The following table contains calculated electron affinity and band gap for 10 sheets that contain chlorine. The calculations used LDA as implemented in GPAW 26.7.0. The structures used here had been relaxed previously with a separate method, rev-vdW-DF2.

| crystal | form | electron affinity (eV) | band gap (eV) |
|---|---|---|---|
| PbHClO | single layer | 2.785 | 3.214 |
| NiCl2 | 2 layers | 5.891 | 0.654 |
| GeSnPCl | single layer | 4.507 | 1.146 |
| MnCl2 | single layer | 5.065 | 1.264 |
| Ag2ReCl6 | 2 layers | 5.879 | 0.393 |
| PbCl2 | single layer | 4.349 | 2.875 |
| MgCl2 | single layer | 2.607 | 5.809 |
| MnGeCl6 | 2 layers | 5.593 | 0.523 |
| CrCl3 | single layer | 5.108 | 1.551 |
| CoIrCl6 | 2 layers | 5.595 | 0.820 |

In general, the band gap is smaller where the electron affinity is larger. CrCl3 departs from this tendency: its electron affinity is larger than that of GeSnPCl (5.108 eV against 4.507 eV), yet its band gap is larger (1.551 eV against 1.146 eV).